Table of minimum direct gap and mean nearest-neighbour distance: films with (110) faces

This memo covers 13 films with (110) faces. Their minimum direct gap and mean nearest-neighbour distance were calculated with VASP using PBEsol, and the results are tabulated below.

```
crystal	crystal structure	film	minimum direct gap (eV)	mean nearest-neighbour distance (Å)
CdO(110)	zinc blende	10.8 Å	0.4	2.1506
HgSe(110)	zinc blende	8.7 Å	0.5	2.5934
Ga5Sb2As3(110)	–	10 Å, Sb at the surface	0.7	2.4619
AlInP2(110)	I-42d	6.0 Å	0.7	2.3837
Pb2TeS(110)	P4/mmm	6.3 Å	0.8	2.8354
SnS(110)	Pnma	5.6 Å	1.1	2.5109
SnS2(110)	I-42d	6.1 Å	1.2	2.4427
CdS(110)	zinc blende	10.4 Å	1.5	2.4843
GaN(110)	zinc blende	4.8 Å	1.8	1.8720
Zn2SeS(110)	–	8 Å, S at the surface	1.9	2.3177
CsI(110)	rock salt	8.1 Å	3.3	3.7646
RbBr(110)	CsCl type	11.5 Å	3.7	3.4907
ZnCl2(110)	I-42d	5.8 Å	4.3	2.2413
```

Comparing minimum direct gap with mean nearest-neighbour distance across the table shows no obvious pattern. CsI(110) shows the largest mean nearest-neighbour distance in the table, at 3.7646 Å, whilst GaN(110) shows the smallest, at 1.8720 Å.